# Volume per atom, minimum direct gap and formation energy of crystals that contain copper

For 6 crystals that contain copper, the table gives volume per atom, minimum direct gap and formation energy as calculated with PBE in VASP 6.6.1.

| crystal | structure | volume per atom (Å³) | minimum direct gap (eV) | formation energy (eV/atom) |
|---|---|---|---|---|
| ZrZnCu2S4 | I-4 | 20.34 | 1.36 | -0.79 |
| SrTiCu2Se4 | Ama2 | 24.62 | 1.02 | -0.94 |
| CuBiF4 | R-3m | 14.84 | 0.77 | -1.79 |
| LiGaInCuO4 | P3m1 | 12.72 | 0.71 | -1.43 |
| TiCdCu2Te4 | I-42m | 29.66 | 0.42 | -0.30 |
| GaCuAsCl | I2_12_12_1 | 23.22 | 0.34 | -0.27 |

Crystals with a higher formation energy mostly have a larger volume per atom as well. Against this tendency, ZrZnCu2S4 has a higher formation energy than SrTiCu2Se4 (-0.79 eV/atom against -0.94 eV/atom) and yet a smaller volume per atom (20.34 Å³ against 24.62 Å³). The volume per atom ranges from 12.72 Å³ for LiGaInCuO4 to 29.66 Å³ for TiCdCu2Te4.